# A table of mean nearest-neighbour distance and density for crystals that contain silicon

Calculations with LDA, carried out in CP2K, give the mean nearest-neighbour distance and density of the 7 crystals that contain silicon listed below. Unlike the other columns, the mean atomic mass is not calculated but follows directly from the formula.

| crystal | structure | mean atomic mass (u) | mean nearest-neighbour distance (Å) | density (g/cm³) |
|---|---|---|---|---|
| SiS2 | P4_2/nmc | 31 | 2.1377 | 2.59 |
| MnFe2Si | Heusler | 49 | 2.3720 | 7.87 |
| Co3Ni5Si3Ge | Pm | 52 | 2.2773 | 8.37 |
| Si5Ge11 | P3m1 | 59 | 2.3835 | 4.64 |
| SiSe2 | P6_3/mmc | 62 | 2.5383 | 5.29 |
| Mo2SiP | P-6m2 | 63 | 2.4346 | 7.37 |
| SiGe5 | P-3m1 | 65 | 2.3949 | 5.07 |

On the whole, a higher mean atomic mass goes with a larger mean nearest-neighbour distance in this table. SiGe5 and SiSe2 run against this tendency: the mean atomic mass of SiGe5 is higher (65 u against 62 u), yet its mean nearest-neighbour distance is smaller (2.3949 Å against 2.5383 Å).